Using r2SCAN+SOC in the unnamed code, we obtained the lattice parameter c and lattice parameter b of 9 crystals of space group Amm2 that contain nitrogen. The table shows them.

```
crystal,c (Å),b (Å)
ZrW2MoN2,7.5948,7.0079
Ta5V3N8,10.0107,5.7944
ZrVW2N2,7.2147,7.0841
Hf3Ta5N8,10.4489,6.0316
ZrNbW2N2,7.6661,6.9862
Ta5Mo3N8,10.1458,5.8777
ZrTiW2N2,7.3998,7.0219
Zr3Ta5N8,10.5120,6.0637
Ta5Nb3N8,10.2401,5.9118
```

For lattice parameter b, ZrVW2N2 stands at the top with 7.0841 Å. Ta5V3N8 stands at the bottom with 5.7944 Å. The lattice parameter b largely runs against the lattice parameter c. Crystals with a larger lattice parameter c mostly show a smaller lattice parameter b. Compare Zr3Ta5N8 with Ta5V3N8. The lattice parameter c of Zr3Ta5N8 is larger, at 10.5120 Å against 10.0107 Å. But its lattice parameter b is larger, at 6.0637 Å against 5.7944 Å. Hf3Ta5N8 and Ta5Mo3N8 also break the trend. Hf3Ta5N8 has the larger lattice parameter c (10.4489 Å vs. 10.1458 Å), yet its lattice parameter b is larger than that of Ta5Mo3N8 (6.0316 Å vs. 5.8777 Å).